## Computed minimum optical phonon frequency, transverse speed of sound, density and Poisson's ratio of crystals of space group P3m1

The table lists minimum optical phonon frequency, transverse speed of sound, density and Poisson's ratio for 11 crystals of space group P3m1. We compute every value with PET-OMAD-S, running UPET.

| crystal | min. optical phonon at Γ (cm⁻¹) | transverse speed of sound (km/s) | density (g/cm³) | Poisson's ratio |
|---|---|---|---|---|
| TaGe2Sn | 21.10 | 0.948 | 7.006 | 0.4445 |
| Cd2HgTeS2 | 22.00 | 1.488 | 6.145 | 0.3777 |
| Ge2SnPb | 22.76 | 1.694 | 6.497 | 0.3159 |
| Ge11Pb | 23.38 | 2.330 | 5.759 | 0.2671 |
| AlInBi2 | 25.96 | 1.536 | 6.665 | 0.3164 |
| SiSn | 41.64 | 2.471 | 4.536 | 0.2919 |
| CdSnPbSe3 | 51.56 | 1.776 | 7.299 | 0.3164 |
| Zn2BeSeS2 | 54.78 | 2.912 | 4.224 | 0.2947 |
| Zn3BeSeS3 | 55.54 | 2.941 | 4.231 | 0.2922 |
| Zr3Hf2VN6 | 67.98 | 3.738 | 9.600 | 0.2711 |
| Ga2InN3 | 81.64 | 3.407 | 6.443 | 0.2950 |

If we compare any two crystals, the one with the higher Poisson's ratio most often has the lower transverse speed of sound. Not every pair follows it. Ga2InN3 has a Poisson's ratio of 0.2950 and Ge11Pb one of 0.2671, but the transverse speed of sound of Ga2InN3 is 3.407 km/s, which is higher than the 2.330 km/s of Ge11Pb. For Ge11Pb we find a Poisson's ratio of 0.2671 and a transverse speed of sound of 2.330 km/s. For Zr3Hf2VN6 the Poisson's ratio is about the same, 0.2711, but the transverse speed of sound is clearly different, 3.738 km/s. We cannot tell from calculations of this kind whether each crystal here can actually be made, and some are known only on paper.